## Debye temperature, shear modulus and volume per atom of crystals of 5 elements

The values in this table are Debye temperature, shear modulus and volume per atom for 13 crystals of 5 elements, calculated in MACE 0.3.16 at the MACE-MPA-0 level. The mean atomic mass column comes from the chemical formula alone, not from the calculations.

| crystal | structure | elastic Debye temperature (K) | shear modulus (GPa) | mean atomic mass (u) | volume per atom (Å³) |
|---|---|---|---|---|---|
| BaSrCuTeO2 | P4mm | 278.9 | 32 | 75 | 21.159 |
| Al3GaGeSb2Te | Cm | 255.4 | 24 | 74 | 28.591 |
| BaSrHfTiO6 | I-4 | 519.9 | 94 | 55 | 13.569 |
| AlGa2InSbAs3 | Cm | 259.3 | 27 | 78 | 26.500 |
| BaSrHfTiO6 | Pmmm | 530.4 | 98 | 55 | 13.593 |
| KZrTiSnO6 | Cm | 289.2 | 18 | 39 | 20.983 |
| Sc3ZrHf2FeTe2 | Amm2 | 264.1 | 37 | 99 | 21.431 |
| Al4Ga2SbAs4P | C222 | 338.6 | 35 | 58 | 23.870 |
| Mg2WMoH4O10 | P1 | 391.1 | 27 | 27 | 12.545 |
| MgZn5TeSe3S2 | Pm | 254.9 | 22 | 65 | 24.012 |
| BaSrHfSnO6 | P4mm | 481.1 | 90 | 62 | 14.370 |
| CaMgSiCO6 | R3 | 489.2 | 31 | 20 | 12.012 |
| In12BiSb4AsP6 | Cm | 194.6 | 17 | 97 | 30.866 |

The highest Debye temperature in the table belongs to BaSrHfTiO6 (Pmmm) (530.4 K), and the lowest to In12BiSb4AsP6 (194.6 K). On the whole, the volume per atom goes down as the Debye temperature goes up: where the Debye temperature is higher, the volume per atom is usually smaller. BaSrHfTiO6 (Pmmm) goes against this. Its Debye temperature is higher than that of Mg2WMoH4O10 (530.4 K against 391.1 K), yet its volume per atom is larger (13.593 Å³ against 12.545 Å³). Likewise, Al4Ga2SbAs4P has a higher Debye temperature than BaSrCuTeO2 (338.6 K and 278.9 K), while the volume per atom of Al4Ga2SbAs4P, 23.870 Å³, is larger than the 21.159 Å³ found for BaSrCuTeO2. The 7 crystals that contain oxygen have a mean Debye temperature of 425.7 K, while the rest average 261.2 K.